### Calculated ionisation energy and surface energy relative to the bulk and H2 of films that contain silicon

Calculated values of ionisation energy and surface energy relative to the bulk and H2 for 11 films that contain silicon are collected in the table. All calculations used PBE and were run in GPAW.

| crystal | crystal structure | film | ionisation energy (eV) | surface energy against bulk and H2 (J/m²) |
|---|---|---|---|---|
| SiC(110) | zinc blende | 6.2 Å, H-capped | 5.16 | −0.090 |
| Si5Sn(11-20) | P3m1 | 8.0 Å, H-capped | 4.71 | 0.070 |
| Si2Sn(110) | Imma | 9.7 Å, H-capped | 4.80 | 0.134 |
| Si2Ge(001) | C2/m | 3.8 Å, H-capped | 4.98 | 0.173 |
| Si3Ge(010) | P2_1/m | 7.8 Å, H-capped | 4.86 | 0.188 |
| Si3GeSn2(010) | Cm | 4.1 Å, H-capped | 4.98 | 0.206 |
| SiGe(11-20) | R-3m | 7.9 Å, H-capped | 4.64 | 0.236 |
| SiSn(110) | zinc blende | 8.6 Å, H-capped | 4.62 | 0.283 |
| SiGeSn(010) | Cm | 6.3 Å, H-capped | 4.77 | 0.286 |
| SiGe3(11-20) | P3m1 | 10.0 Å, H-capped | 4.57 | 0.295 |
| Si3Ge2(100) | C2/m | 11.4 Å, H-capped | 4.68 | 0.300 |

The ionisation energy broadly decreases as the surface energy relative to the bulk and H2 increases across the table. Si3GeSn2(010) is an exception: its surface energy relative to the bulk and H2 is higher than that of Si5Sn(11-20) (0.206 J/m² against 0.070 J/m²), yet its ionisation energy is higher (4.98 eV against 4.71 eV).